**Formation energies for crystals of space group R3m that contain gold**

For this exercise, 15 crystals of space group R3m that contain gold were calculated with PBEsol in Quantum ESPRESSO, and the table gives their formation energies. The mean atomic mass in the table is simply derived from the formula of each crystal.

```
crystal	mean atomic mass (u)	formation energy (eV/atom)
In2Au2C3	94.23	1.3661
TlAuP2	115.82	0.2884
InNiAg2Au	117.24	0.0967
InAgAu	139.89	-0.0178
AuSbTeSe	131.33	-0.0631
AlCdAuSe4	93.18	-0.3004
Al7GaAu4	87.21	-0.4230
Li4CdAu2Sn	81.60	-0.4869
Zr2AuIrSn2	134.84	-0.7730
Zr2AuRhSn2	119.96	-0.7794
Ca2AuN	72.78	-0.8036
ZnInAuO4	63.02	-0.8665
AlAuHgO4	69.79	-0.9911
ZnGaAuO4	56.58	-1.0030
ZnAlAuO4	50.48	-1.3636
```

As a rule, the formation energy and the mean atomic mass rise together here, although the rule need not hold for every pair. Check In2Au2C3 and Zr2AuIrSn2 for yourself. In2Au2C3 has the higher formation energy (1.3661 eV/atom, against −0.7730 eV/atom for Zr2AuIrSn2), yet its mean atomic mass (94.23 u) is lower than that of Zr2AuIrSn2 (134.84 u). Another exception is found when we compare AlCdAuSe4 with Zr2AuRhSn2. The formation energy of AlCdAuSe4 is higher, −0.3004 eV/atom against −0.7794 eV/atom, but its mean atomic mass is lower: 93.18 u for AlCdAuSe4 and 119.96 u for Zr2AuRhSn2. Of the crystals in the table, In2Au2C3 has the highest formation energy, 1.3661 eV/atom, and ZnAlAuO4 the lowest, −1.3636 eV/atom. Averaged over the 4 crystals that contain oxygen, the formation energy is −1.0560 eV/atom, against −0.1724 eV/atom for the remaining crystals.